# Calculated band gaps of crystals that contain oxygen

This table holds calculated values for 8 crystals that contain oxygen. It gives their band gaps. r2SCAN+rVV10 in VASP was used. All structures had been relaxed with r2SCAN first. That is a different method from the one used here. The calculations do not give the mean atomic mass. The formula does.

| crystal | structure | mean atomic mass (u) | band gap (eV) |
|---|---|---|---|
| ZnPdO2 | R-3m | 51 | 0.00 |
| Hf3GeO8 | Pmmm | 61 | 2.22 |
| Ba2TaBiO6 | R-3 | 76 | 2.88 |
| SnSiO4 | Cmmm | 35 | 2.92 |
| SrHfAl2O6 | I-42m | 42 | 3.69 |
| BaSrZr2O6 | Amm2 | 50 | 3.78 |
| La2B4BrClO8 | P1 | 35 | 4.56 |
| TiSi2GeO8 | P3m1 | 25 | 4.87 |

The band gap is largest for TiSi2GeO8 (4.87 eV) and smallest for ZnPdO2 (0.00 eV). The mean atomic mass and the band gap tend to move in opposite directions. A higher mean atomic mass mostly goes with a smaller band gap. One exception is Ba2TaBiO6. It has a higher mean atomic mass than ZnPdO2 (76 u against 51 u), but a larger band gap (2.88 eV against 0.00 eV).